Crystals of space group R-3m that contain sulfur: formation energy, density and volume per atom

Listed here are 10 crystals of space group R-3m that contain sulfur with their formation energy, density and volume per atom, calculated with SevenNet-0 in SevenNet. The mean atomic mass needs no calculation. It follows from the formula.

```json
[
  {"crystal": "CuSbS2", "formation energy (eV/atom)": -0.087, "density (g/cm³)": 5.4, "mean atomic mass (u)": 62.36, "volume per atom (Å³)": 19.079},
  {"crystal": "Ge2SeS", "formation energy (eV/atom)": -0.170, "density (g/cm³)": 4.9, "mean atomic mass (u)": 64.07, "volume per atom (Å³)": 21.704},
  {"crystal": "In2TeS", "formation energy (eV/atom)": -0.344, "density (g/cm³)": 5.9, "mean atomic mass (u)": 97.32, "volume per atom (Å³)": 27.270},
  {"crystal": "Sn2SeS", "formation energy (eV/atom)": -0.424, "density (g/cm³)": 5.5, "mean atomic mass (u)": 87.11, "volume per atom (Å³)": 26.430},
  {"crystal": "Sn2Pb3Se3S2", "formation energy (eV/atom)": -0.501, "density (g/cm³)": 6.9, "mean atomic mass (u)": 116.01, "volume per atom (Å³)": 27.971},
  {"crystal": "MgHgS2", "formation energy (eV/atom)": -0.730, "density (g/cm³)": 4.8, "mean atomic mass (u)": 72.25, "volume per atom (Å³)": 24.828},
  {"crystal": "SrPbS2", "formation energy (eV/atom)": -1.341, "density (g/cm³)": 5.4, "mean atomic mass (u)": 89.73, "volume per atom (Å³)": 27.703},
  {"crystal": "KGdS2", "formation energy (eV/atom)": -1.900, "density (g/cm³)": 4.0, "mean atomic mass (u)": 65.12, "volume per atom (Å³)": 26.889},
  {"crystal": "Sr2SO", "formation energy (eV/atom)": -2.347, "density (g/cm³)": 4.1, "mean atomic mass (u)": 55.82, "volume per atom (Å³)": 22.662},
  {"crystal": "Cs2Sc2SO3", "formation energy (eV/atom)": -2.460, "density (g/cm³)": 3.3, "mean atomic mass (u)": 54.47, "volume per atom (Å³)": 27.615}
]
```

Crystals with a higher density mostly have a higher formation energy as well. Sn2Pb3Se3S2 and CuSbS2 go against this tendency. The density of Sn2Pb3Se3S2 is higher (6.9 g/cm³ against 5.4 g/cm³), yet its formation energy is lower (−0.501 eV/atom against −0.087 eV/atom). Averaged over the 3 crystals that contain selenium, the formation energy is −0.365 eV/atom. The other crystals average −1.316 eV/atom.